This table holds Fermi velocity and density of states near the Fermi level of 16 crystals that contain nickel. None of it is measured. I calculated everything with PBEsol in Elk. I relaxed all crystal structures with PBE before these calculations. The mean atomic mass is not computed. I derived it from the formula.

| crystal | structure | mean Fermi velocity (×10⁵ m/s) | mean atomic mass (u) | DOS within 0.2 eV of the Fermi level (states/eV per atom) |
|---|---|---|---|---|
| NiCu2Sn | F-43m | 8.338 | 76 | 0.39 |
| InNiCu2 | F-43m | 7.959 | 75 | 0.44 |
| Al2Ni | Immm | 7.737 | 38 | 0.27 |
| InNi | CsCl type | 7.301 | 87 | 0.48 |
| NiSi | Pmmn | 5.684 | 43 | 0.29 |
| NiCu2Ag | F-43m | 5.680 | 73 | 0.47 |
| NiGe | Pmmn | 5.590 | 66 | 0.33 |
| ScInNi2 | Heusler | 4.831 | 69 | 0.64 |
| MnInNi2 | Heusler | 4.593 | 72 | 0.70 |
| Ni2Si | antifluorite | 4.319 | 48 | 0.71 |
| NbNi3 | I4/mmm | 3.854 | 67 | 0.44 |
| TaNiSi | half-Heusler | 3.719 | 89 | 0.75 |
| NiRhRu2 | P3m1 | 3.210 | 91 | 1.27 |
| NbNiSi | half-Heusler | 3.062 | 60 | 0.95 |
| NiMoSi | half-Heusler | 1.978 | 61 | 1.04 |
| VNiSi | half-Heusler | 1.331 | 46 | 1.36 |

The density of states near the Fermi level ranges from 0.27 states/eV per atom for Al2Ni to 1.36 states/eV per atom for VNiSi. A higher Fermi velocity tends to go with a lower density of states near the Fermi level, though not in every case. One exception: InNiCu2 has a higher Fermi velocity than NiSi, 7.959 ×10⁵ m/s against 5.684 ×10⁵ m/s, but its density of states near the Fermi level is higher, 0.44 states/eV per atom against 0.29 states/eV per atom.